For 15 crystals of three elements, we calculated the formation energy and effective hole mass with PBEsol+D3(BJ), using SIESTA 5.4.2. The results are collected in the table.

| crystal | structure | formation energy (eV/atom) | hole mass (mₑ) |
|---|---|---|---|
| In7As3P4 | Cm | -0.132 | 0.1 |
| Ga2InN3 | Cm | -0.592 | 0.3 |
| MgCd4Se5 | I-4m2 | -0.629 | 0.3 |
| Na5Li3Te4 | P-43m | -0.927 | 0.6 |
| Si5SnN8 | Pm | -1.124 | 1.6 |
| Al2InN3 | Cm | -1.147 | 0.6 |
| Cd3Cl4F2 | I4/mmm | -1.359 | 0.8 |
| ZnSnO3 | R32 | -1.646 | 1.6 |
| Ga3InO6 | Cm | -1.887 | 2.6 |
| SnSiO4 | Pmn2_1 | -2.121 | 1.9 |
| MgSnO3 | R32 | -2.222 | 2.0 |
| AlInO3 | R3c | -2.516 | 2.9 |
| Ba2MgO3 | P-3m1 | -2.656 | 1.0 |
| Mg4ZnO5 | Immm | -2.694 | 2.1 |
| Ca2MgO3 | P-3m1 | -3.161 | 0.9 |

With -0.132 eV/atom, the formation energy of In7As3P4 is the highest in this table. The formation energy of Ca2MgO3, -3.161 eV/atom, is the lowest. In most cases, the crystals whose effective hole mass is larger are those whose formation energy is lower. Ga3InO6 and Ca2MgO3 go against this tendency. The effective hole mass is 2.6 mₑ for Ga3InO6 and 0.9 mₑ for Ca2MgO3, so it is larger for Ga3InO6, but the formation energy of Ga3InO6 is higher: -1.887 eV/atom compared with -3.161 eV/atom. Averaged over the 8 crystals that contain oxygen, the formation energy comes to -2.363 eV/atom. The other crystals average -0.844 eV/atom.